## Computed surface energy and mean nearest-neighbour distance for a set of films that contain phosphorus

This table gathers calculated values of the surface energy and mean nearest-neighbour distance for 8 films that contain phosphorus. All of them come from SevenNet-l3i5 calculations run in SevenNet.

<table>
<tr><th>crystal</th><th>crystal structure</th><th>film</th><th>surface energy (J/m²)</th><th>mean nearest-neighbour distance (Å)</th></tr>
<tr><td>MnP(100)</td><td>Pnma</td><td>10.3 Å</td><td>2.3</td><td>2.26</td></tr>
<tr><td>Nb2AsP(010)</td><td>Imm2</td><td>3.4 Å</td><td>1.7</td><td>2.44</td></tr>
<tr><td>AlGaInP3(010)</td><td>Imm2</td><td>6.0 Å</td><td>0.8</td><td>2.40</td></tr>
<tr><td>Al2Ga3As3P2(11-20)</td><td>R3m</td><td>6.0 Å</td><td>0.7</td><td>2.41</td></tr>
<tr><td>Al3In2As3P2(11-20)</td><td>R3m</td><td>4.1 Å</td><td>0.5</td><td>2.43</td></tr>
<tr><td>AlInAsP(11-20)</td><td>R3m</td><td>10.3 Å</td><td>0.5</td><td>2.46</td></tr>
<tr><td>SrCaPBr(110)</td><td>P4/mmm</td><td>9.2 Å</td><td>0.3</td><td>2.94</td></tr>
<tr><td>Cd2PCl(11-20)</td><td>R3m</td><td>10.8 Å</td><td>0.2</td><td>2.48</td></tr>
</table>

As a broad tendency, the crystals with a higher surface energy are the ones with a smaller mean nearest-neighbour distance, though not in every case. A counterexample appears with Nb2AsP(010) and Al2Ga3As3P2(11-20): with 1.7 J/m² against 0.7 J/m², Nb2AsP(010) has the higher surface energy, and still its mean nearest-neighbour distance is larger, at 2.44 Å compared with 2.41 Å. Among all entries, MnP(100) shows the highest surface energy and Cd2PCl(11-20) the lowest surface energy, with values of 2.3 J/m² and 0.2 J/m² respectively.